Table contents: melting point and band gap of 11 crystals with the zinc-blende structure, from r2SCAN calculations performed with VASP. Melting was simulated with a machine-learned potential, and the result corrected to r2SCAN.

```
crystal  melting point (K)  band gap (eV)
HgS                    788           0.00
GaBi                   603           0.00
InSb                   948           0.00
HgTe                   806           0.00
GaSb                  1082           0.39
GaAs                  1524           0.94
CdTe                  1275           1.16
AlSb                  1394           1.49
CdS                   1515           1.53
ZnSe                  1604           1.87
BeTe                  1667           2.37
```

Crystals with a larger band gap tend to have a higher melting point. Compared with GaAs, AlSb has a larger band gap (1.49 eV against 0.94 eV), while its melting point is lower (1394 K against 1524 K). Moving down the group, the band gap drops without interruption (GaAs 0.94 eV, GaSb 0.39 eV, GaBi 0.00 eV).